### Computed densities of states near the Fermi level of crystals that contain gold

Calculated densities of states near the Fermi level for 12 crystals that contain gold are given in the table. The calculations used revPBE as implemented in SIESTA. Before these calculations, the structures were relaxed with a different method, PBEsol. Unlike the other columns, the mean atomic mass is taken from the formula rather than from any calculation.

```
crystal	structure	mean atomic mass (u)	DOS within 0.2 eV of the Fermi level (states/eV per atom)
InCoAu	P6_3/mmc	123.6	0.970
LaYAu2Bi4	P4mm	182.2	0.393
CoAgAu2	C2/m	140.2	0.926
InAuP2	R3m	93.4	0.545
ZnAu	CsCl type	131.2	0.225
AuPd2	Cmcm	136.6	1.182
InAgAu	P6_3/mmc	139.9	0.217
InNiAu	P6_3/mmc	123.5	0.456
AuPd	R-3m	151.7	0.588
AgAuSn	I4mm	141.2	0.296
Ag3Au3Sn2	Pm	144.0	0.265
Na4Au3	Cmmm	97.6	0.252
```

Of the crystals listed, AuPd2 has the highest density of states near the Fermi level, at 1.182 states/eV per atom, while InAgAu has the lowest, at 0.217 states/eV per atom. Comparing the density of states near the Fermi level with the mean atomic mass across the table, no consistent relation emerges.